### Calculated minimum direct gaps of crystals that contain zirconium

The table lists minimum direct gaps for 15 crystals that contain zirconium, calculated with rVV10 in VASP. These calculations use structures relaxed earlier with r2SCAN. Mean atomic masses come from the chemical formulas, not from the calculations.

| crystal | mean atomic mass (u) | minimum direct gap (eV) |
|---|---|---|
| ZrSiC2 (P3m1) | 35.8 | 0.39 |
| ZrO2 (P4_2/mnm) | 41.1 | 3.57 |
| ZrO2 (P2_1/c) | 41.1 | 3.69 |
| ZrGeO3 (P4mm) | 42.4 | 2.20 |
| SrZrO3 (P4mm) | 45.4 | 3.72 |
| ZrSnO4 (P2_1/c) | 45.7 | 2.64 |
| Sr2ZrSnO6 (I4/m) | 48.1 | 4.16 |
| Sr2ZrSnO6 (Fm-3m) | 48.1 | 4.11 |
| ZrSnO3 (P4mm) | 51.6 | 2.12 |
| BaZrO3 (cubic perovskite) | 55.3 | 3.44 |
| ZrHfO4 (Pc) | 55.6 | 3.88 |
| ZrTiPb2O6 (P4/mmm) | 64.9 | 2.23 |
| ZrSnPb2O6 (P4/mmm) | 72.0 | 2.43 |
| ZrHfPb2O6 (P4/mmm) | 78.0 | 2.37 |
| BaZrSe3 (Pnma) | 93.1 | 0.34 |

Sorted by mean atomic mass, the crystals show no clear pattern in minimum direct gap. The 3 crystals that contain strontium have a mean minimum direct gap of 4.00 eV, the rest 2.44 eV.